### Calculated ionisation energy and electron affinity of sheets that contain tellurium

For 12 sheets that contain tellurium, the table reports ionisation energy and electron affinity as obtained from calculations with r2SCAN. These calculations were carried out in GPAW. All calculations start from structures that had been relaxed with rev-vdW-DF2.

<table>
<tr><th>crystal</th><th>form</th><th>ionisation energy (eV)</th><th>electron affinity (eV)</th></tr>
<tr><td>WTeSe</td><td>4 layers</td><td>3.590</td><td>3.196</td></tr>
<tr><td>Pb2TeSe</td><td>single layer</td><td>4.501</td><td>3.362</td></tr>
<tr><td>WTe2</td><td>turned 180°, Te over a hollow</td><td>4.819</td><td>3.615</td></tr>
<tr><td>Ge2TeSe</td><td>single layer</td><td>4.354</td><td>3.706</td></tr>
<tr><td>Ge4Te2SeS</td><td>single layer</td><td>4.324</td><td>3.738</td></tr>
<tr><td>WMoTe4</td><td>2 layers</td><td>4.863</td><td>3.770</td></tr>
<tr><td>MoTe2</td><td>parallel, Te over Te</td><td>4.994</td><td>3.839</td></tr>
<tr><td>WMoTe2Se2</td><td>2 layers</td><td>5.019</td><td>3.886</td></tr>
<tr><td>SnTe</td><td>3 layers</td><td>4.194</td><td>4.090</td></tr>
<tr><td>SnSb2Te4</td><td>turned 180°, Te over Te</td><td>4.902</td><td>4.164</td></tr>
<tr><td>VTe2</td><td>4 layers</td><td>4.971</td><td>4.870</td></tr>
<tr><td>PtTeSe</td><td>single layer</td><td>5.143</td><td>5.010</td></tr>
</table>

In most cases, a larger electron affinity goes with a higher ionisation energy. SnTe runs against this tendency when compared with WTe2. Its electron affinity is larger, with 4.090 eV as opposed to 3.615 eV. Its ionisation energy, however, is lower, with 4.194 eV as opposed to 4.819 eV. The 4 crystals that contain tungsten have a mean electron affinity of 3.617 eV. The remaining crystals average 4.097 eV.